Computed shear modulus and Poisson's ratio for crystals of space group P-6m2 that contain tin

For 10 crystals of space group P-6m2 that contain tin, the shear modulus and Poisson's ratio were computed with PET-MAD-S 1.6 using UPET 0.3.1, and the results are given in the table. Unlike the other columns, the mean atomic mass is derived from the formula rather than from the calculations.

```
crystal    shear modulus (GPa)  mean atomic mass (u)  Poisson's ratio
Mg6AlSn                  20.31                 36.44           0.3008
Sc2AgSnN4                44.86                 46.56           0.3661
Ti4InSnC2                89.45                 56.13           0.2054
KSnPBr2                  13.99                 69.72           0.2900
KSn2AsBr2                15.34                 85.21           0.2853
Nb2GeSn                  57.64                 94.29           0.3232
BaAlSn                   27.15                 94.34           0.2286
GaAg2Sn                   7.43                101.04           0.4459
InAg2Sn                   8.95                112.32           0.4295
Ag2SnBi                   3.63                135.86           0.4721
```

In most cases, a crystal with a higher Poisson's ratio than another has the lower shear modulus of the two. Compared with KSnPBr2, Sc2AgSnN4 has a higher Poisson's ratio (0.3661 versus 0.2900) but a higher shear modulus (44.86 GPa versus 13.99 GPa), contrary to the general pattern. The comparison of Nb2GeSn with KSn2AsBr2 also runs against the tendency. With a Poisson's ratio of 0.3232, compared with 0.2853 for KSn2AsBr2, Nb2GeSn has the higher Poisson's ratio of the two, but its shear modulus is higher: 57.64 GPa against 15.34 GPa. The highest Poisson's ratio belongs to Ag2SnBi (0.4721), the lowest to Ti4InSnC2 (0.2054). A mean Poisson's ratio of 0.4284 is found for the 4 crystals that contain silver, against 0.2722 for all others in the table.